## Table of minimum direct gap and effective electron mass: crystals that contain selenium

This table holds the minimum direct gap and effective electron mass of 10 crystals that contain selenium. All values were computed in GPAW at the PBE level. The crystal structures were relaxed beforehand with r2SCAN, a different method from the one used for these values. Not all of these crystals are necessarily possible to make. The calculations do not settle that, and some exist only on paper.

```json
[
  {"crystal": "Cs3AuSe (P6_3/mmc)", "minimum direct gap (eV)": 1.883, "electron mass (mₑ)": 0.573},
  {"crystal": "P2Se5 (Fdd2)", "minimum direct gap (eV)": 0.672, "electron mass (mₑ)": 0.558},
  {"crystal": "Bi2Se3 (Pnma)", "minimum direct gap (eV)": 0.988, "electron mass (mₑ)": 0.281},
  {"crystal": "Ba2YInSe5 (Cmc2_1)", "minimum direct gap (eV)": 1.215, "electron mass (mₑ)": 0.218},
  {"crystal": "As2Se3 (Pnma)", "minimum direct gap (eV)": 0.836, "electron mass (mₑ)": 0.199},
  {"crystal": "ZnPb2Te2Se (P3m1)", "minimum direct gap (eV)": 0.898, "electron mass (mₑ)": 0.195},
  {"crystal": "In2Se3 (Pnma)", "minimum direct gap (eV)": 0.911, "electron mass (mₑ)": 0.155},
  {"crystal": "Zn3TeSe2 (P6_3mc)", "minimum direct gap (eV)": 0.606, "electron mass (mₑ)": 0.092},
  {"crystal": "ZnCd5Se5S (Cm)", "minimum direct gap (eV)": 0.677, "electron mass (mₑ)": 0.072},
  {"crystal": "Zn2Cd3HgSe6 (Cm)", "minimum direct gap (eV)": 0.367, "electron mass (mₑ)": 0.047}
]
```

No crystal here has an effective electron mass above that of Cs3AuSe, which is 0.573 mₑ, and none has one below that of Zn2Cd3HgSe6, which is 0.047 mₑ. Crystals with a larger minimum direct gap mostly have a larger effective electron mass as well, though not in every case. One case against the tendency: In2Se3 has a minimum direct gap of 0.911 eV and P2Se5 one of 0.672 eV, but the effective electron mass of In2Se3 (0.155 mₑ) is smaller than that of P2Se5 (0.558 mₑ). Averaged over the 4 crystals that contain zinc, the effective electron mass is 0.102 mₑ. Over the rest it is 0.331 mₑ.